Here 9 crystals of space group P3m1 that contain palladium are set out with their degree of spin polarisation near the Fermi level and volume per atom. None of these figures is measured: each was computed with PBEsol in VASP 6.6.1.

| crystal | degree of spin polarisation (%) | volume per atom (Å³) |
|---|---|---|
| NiAuPd2 | 63 | 14.32 |
| CoPdPt | 64 | 13.57 |
| FePd | 68 | 13.26 |
| Fe2CuPd | 61 | 12.39 |
| Fe2CoPd | 67 | 12.16 |
| Fe2NiPd | 62 | 12.12 |
| CoNiPd | 72 | 12.00 |
| Fe2Co3Pd | 60 | 11.55 |
| Co2Ni3Pd | 73 | 11.23 |

No clear tendency links the degrees of spin polarisation near the Fermi level to the volumes per atom of these crystals. The 5 crystals that contain iron have a mean degree of spin polarisation near the Fermi level of 64 %, while the others average 68 %.